# Calculated longitudinal speed of sound, Debye temperature and volume per atom for crystals of space group I4/mmm

Using PET-OMAD-S in UPET, we calculated the longitudinal speed of sound, Debye temperature and volume per atom of 11 crystals of space group I4/mmm, which the table below summarizes. No calculation enters the mean atomic mass, which is fixed by the chemical formula.

```
crystal     mean atomic mass (u)  longitudinal speed of sound (km/s)  elastic Debye temperature (K)  volume per atom (Å³)
Sr2Hg                      125.3                                2.63                         153.90                  37.1
Sn2Pb2Se3S                 115.1                                3.38                         199.75                  26.7
Hg5Te4Se                   159.2                                2.73                         144.44                  26.3
BaCaPd4Sb4                 109.0                                3.67                         210.36                  23.4
Mg2Sb                       56.8                                4.09                         238.89                  23.1
AgTeSe2                     98.4                                3.56                         196.55                  22.7
LuAu2                      189.6                                3.19                         199.50                  19.4
CaFe2As2                    60.3                                5.30                         411.23                  15.8
LaNi2P2                     63.6                                5.44                         414.93                  14.9
YSc4N5                      33.9                                9.11                         815.45                  11.8
Sc4InN5                     36.5                                8.44                         741.57                  11.4
```

The longitudinal speed of sound is highest for YSc4N5 (9.11 km/s) and lowest for Sr2Hg (2.63 km/s). Where the Debye temperature is higher, the longitudinal speed of sound is usually higher too. Sr2Hg departs from this trend. Its Debye temperature is higher than that of Hg5Te4Se (153.90 K against 144.44 K), yet its longitudinal speed of sound is lower (2.63 km/s against 2.73 km/s). The 3 crystals that contain selenium have a mean longitudinal speed of sound of 3.22 km/s, compared with 5.23 km/s for the others.